Calculated lattice parameter a and density of crystals with the diamond structure

All entries in the table come from PBEsol calculations in VASP and give the lattice parameter a and density of 12 crystals with the diamond structure.

<table>
<tr><th>crystal</th><th>a (Å)</th><th>density (g/cm³)</th></tr>
<tr><td>Ir</td><td>5.507</td><td>15.32</td></tr>
<tr><td>S</td><td>5.685</td><td>2.32</td></tr>
<tr><td>Tc</td><td>5.476</td><td>7.85</td></tr>
<tr><td>Sn</td><td>6.539</td><td>5.64</td></tr>
<tr><td>Ta</td><td>6.012</td><td>11.06</td></tr>
<tr><td>P</td><td>5.378</td><td>2.65</td></tr>
<tr><td>Cu</td><td>5.241</td><td>5.86</td></tr>
<tr><td>Y</td><td>6.828</td><td>3.71</td></tr>
<tr><td>Fe</td><td>4.793</td><td>6.73</td></tr>
<tr><td>W</td><td>5.769</td><td>12.72</td></tr>
<tr><td>Be</td><td>4.878</td><td>1.03</td></tr>
<tr><td>La</td><td>6.568</td><td>6.51</td></tr>
</table>

Knowing the density of a crystal here says little about its lattice parameter a. The lattice parameter a is largest for Y, at 6.828 Å, and smallest for Fe, at 4.793 Å.